For 11 crystals that contain selenium, the density of states near the Fermi level and net spin moment per atom were calculated with r2SCAN+rVV10, using VASP. The values are collected below. Calculations of this kind do not show whether all of these crystals can be made. Some of them exist only on paper.

<table>
<tr><th>crystal</th><th>DOS within 0.2 eV of the Fermi level (states/eV per atom)</th><th>net moment per atom (μB)</th></tr>
<tr><td>VWSe2S2 (P-6m2)</td><td>0.24</td><td>0.16</td></tr>
<tr><td>CrSe2 (CdI2 type)</td><td>0.49</td><td>0.77</td></tr>
<tr><td>VCrSe2S2 (P3m1)</td><td>0.11</td><td>0.16</td></tr>
<tr><td>ZrCrSe4 (P2/m)</td><td>0.42</td><td>0.39</td></tr>
<tr><td>VPtSe4 (P-3m1)</td><td>0.43</td><td>0.20</td></tr>
<tr><td>ZrVSe4 (P2/m)</td><td>0.36</td><td>0.19</td></tr>
<tr><td>ReSnSe4 (P2/m)</td><td>0.49</td><td>0.31</td></tr>
<tr><td>VPtSe2S2 (P-3m1)</td><td>0.50</td><td>0.21</td></tr>
<tr><td>MnFeSe2 (P-4m2)</td><td>0.47</td><td>1.02</td></tr>
<tr><td>ReMoSe4 (P-6m2)</td><td>0.38</td><td>0.16</td></tr>
<tr><td>VPt2Se6 (C2/m)</td><td>0.37</td><td>0.18</td></tr>
</table>

The 6 crystals that contain vanadium have a mean net spin moment per atom of 0.18 μB, the others one of 0.53 μB. In most cases a crystal whose net spin moment per atom is larger than another's also has a density of states near the Fermi level that is higher. One case against the tendency: MnFeSe2 has a net spin moment per atom of 1.02 μB and VPtSe2S2 one of 0.21 μB, but the density of states near the Fermi level of MnFeSe2 (0.47 states/eV per atom) is lower than that of VPtSe2S2 (0.50 states/eV per atom).